The mean nearest-neighbour distance, basal-plane Drude plasma energy and formation energy given here for 9 crystals of space group P3m1 come from PBEsol calculations in VASP 6.6.1.

```
crystal   mean nearest-neighbour distance (Å)  basal-plane Drude plasma energy (eV)  formation energy (eV/atom)
Nb2MoCN2                                 2.19                                  2.68                     -0.9279
AlPtIr                                   2.53                                  7.18                     -0.5492
In2AuPd2                                 2.67                                  7.06                     -0.4027
NiAuSnBi                                 2.65                                  6.68                     -0.1515
AlCoNi                                   2.46                                  4.48                     -0.1414
AgSb                                     2.89                                  7.98                      0.1494
NiCuRu                                   2.50                                  6.47                      0.1749
InCoAu2                                  2.70                                  5.09                      0.2031
NbCrGe                                   2.53                                  4.07                      0.2214
```

Where the basal-plane Drude plasma energy is higher, the mean nearest-neighbour distance is mostly larger as well. The tendency fails for AlPtIr compared with InCoAu2: basal-plane Drude plasma energy 7.18 eV against 5.09 eV, yet mean nearest-neighbour distance 2.53 Å against 2.70 Å, so its mean nearest-neighbour distance is smaller despite its higher basal-plane Drude plasma energy. The basal-plane Drude plasma energy is highest for AgSb and lowest for Nb2MoCN2, at 7.98 eV and 2.68 eV.